**Calculated electronic permittivity and mean nearest-neighbour distance of crystals that contain germanium**

Calculations with PBEsol in the unnamed code give the electronic permittivity and mean nearest-neighbour distance of the 10 crystals that contain germanium listed below.

| crystal | structure | electronic relative permittivity | mean nearest-neighbour distance (Å) |
|---|---|---|---|
| Si3Ge3N8 | Cc | 4.723 | 1.7595 |
| Si3Ge2SnN8 | Cc | 4.898 | 1.7706 |
| HfSi3Ge2N8 | Cc | 5.030 | 1.7735 |
| ZrSi3Ge2N8 | Cc | 5.156 | 1.7747 |
| Si3GeSn2N8 | Cc | 5.116 | 1.7847 |
| SiGeO4 | I4_1md | 3.915 | 1.7883 |
| Si6GeSn5N16 | P1 | 5.261 | 1.7968 |
| Li2GeF6 | P321 | 2.125 | 1.8492 |
| GeO2 | rutile | 4.465 | 1.8843 |
| GeC | P6_3mc | 8.074 | 1.9745 |

The electronic permittivity ranges from 2.125 for Li2GeF6 to 8.074 for GeC. The electronic permittivity does not follow the mean nearest-neighbour distance in any clear way within this set.